# Table of formation energies for crystals that contain zirconium

The data set covers 15 crystals that contain zirconium. Their formation energies are computed values, from PBEsol calculations run in VASP 6.6.1. Mean atomic masses are included for reference and are derived from the formulae, not from the calculations. Not every crystal in this data set has necessarily been made. The calculations do not settle that question, and some entries are purely theoretical.

```
crystal,structure,mean atomic mass (u),formation energy (eV/atom)
ZrHf3O8,Pmmm,62.9,-3.60
Ca2ZrTiO6,R3m,31.5,-3.24
Zr3GeO8,I-42m,39.5,-3.13
BaSrZr2O6,P-6m2,50.3,-2.99
CaZrTiPbO6,Amm2,48.2,-2.88
Zr3Hf2Ti3N8,P2/m,55.4,-1.93
Zr2SN2,Immm,48.5,-1.78
Zr2NbN3,P-6,52.9,-1.52
ZrHfTi2N2,Cmmm,65.6,-1.43
Zr2CN,P-6m2,52.1,-1.32
ZrNbMoN3,P2_1/m,53.7,-1.27
ZrHf3Si4,Pc,92.4,-0.93
Zr7NiSi8,Pm,57.6,-0.84
Zr2Sn2Te3SeS4,Pm,84.2,-0.74
Zr3Ta3Mo2Si4,Amm2,93.4,-0.58
```

Crystals with a higher mean atomic mass generally also have a higher formation energy, although the pattern is not without exceptions. ZrHf3O8 and Zr2SN2 go against this tendency. The mean atomic mass of ZrHf3O8 is higher (62.9 u compared with 48.5 u), but its formation energy, at -3.60 eV/atom, is lower than the -1.78 eV/atom of Zr2SN2. Averaged over the 5 entries that contain oxygen, the formation energy is -3.17 eV/atom, compared with -1.23 eV/atom for the rest. The values of formation energy span from -3.60 eV/atom (ZrHf3O8) up to -0.58 eV/atom (Zr3Ta3Mo2Si4).